## Computed band gaps across crystals that contain aluminium

For 8 crystals that contain aluminium I computed the band gaps with LDA in CP2K, and the results are collected in the table below. These calculations start from structures that had already been relaxed with PBEsol. Unlike the other columns, the mean atomic mass is simply worked out from the formula.

```
crystal      structure  mean atomic mass (u)  band gap (eV)
YAl4InN6          P3m1                  33.0           1.62
ScAlN2           P-4m2                  25.0           2.02
ScAlGaInN4        P2/m                  39.1           0.62
ZnAl2O4         spinel                  26.2           3.97
AlGa3As4N8        P3m1                  40.5           0.00
AlFeCo2        Heusler                  50.2           0.00
GaAlN2          Pmn2_1                  31.2           2.95
AlGa2In3As6       P3m1                  80.0           0.00
```

There is a general tendency for the band gap to be smaller where the mean atomic mass is higher, with some exceptions. One pair that goes against the trend is ZnAl2O4 and ScAlN2. The mean atomic mass is 26.2 u for ZnAl2O4 and 25.0 u for ScAlN2, while the band gap is 3.97 eV and 2.02 eV, so the band gap of ZnAl2O4 is larger despite its higher mean atomic mass.